Calculated maximum atomic spin moment, density of states near the Fermi level and degree of spin polarisation near the Fermi level of crystals of three elements

For 12 crystals of three elements, the table gives the maximum atomic spin moment, density of states near the Fermi level and degree of spin polarisation near the Fermi level as calculated with RPBE in SIESTA. The structures had been relaxed with PBEsol before these calculations. The column of mean atomic mass comes from the formula, not from the calculations.

| crystal | max. spin moment of an atom (μB) | mean atomic mass (u) | DOS within 0.2 eV of the Fermi level (states/eV per atom) | degree of spin polarisation (%) |
|---|---|---|---|---|
| CoNiRu2 (P2/m) | 1.234 | 80 | 1.24 | 10.80 |
| CoNiPt2 (P2/m) | 1.920 | 127 | 1.21 | 69.37 |
| CoNiPd (P3m1) | 1.849 | 75 | 1.19 | 72.72 |
| Co2PtRh (R-3m) | 1.892 | 104 | 1.19 | 52.29 |
| Fe2PdRu (Pmmm) | 2.393 | 80 | 1.06 | 2.50 |
| CoNiCu (P3m1) | 1.611 | 60 | 1.04 | 67.47 |
| Fe5Co4Ni (P4/mmm) | 2.803 | 57 | 0.85 | 67.92 |
| MnFePd6 (P4/mmm) | 4.023 | 94 | 0.69 | 21.34 |
| MnInNi2 (Heusler) | 3.652 | 72 | 0.66 | 35.50 |
| Mn2CdSi (P4/mmm) | 2.318 | 63 | 0.55 | 39.64 |
| LaFeO3 (R-3c) | 2.799 | 49 | 0.48 | 59.80 |
| BaTi3O6 (P4/mmm) | 1.544 | 38 | 0.34 | 56.59 |

CoNiPd has the highest degree of spin polarisation near the Fermi level in the table (72.72 %), and Fe2PdRu has the lowest degree of spin polarisation near the Fermi level (2.50 %). The data show no clear connection between the mean atomic mass and the degree of spin polarisation near the Fermi level.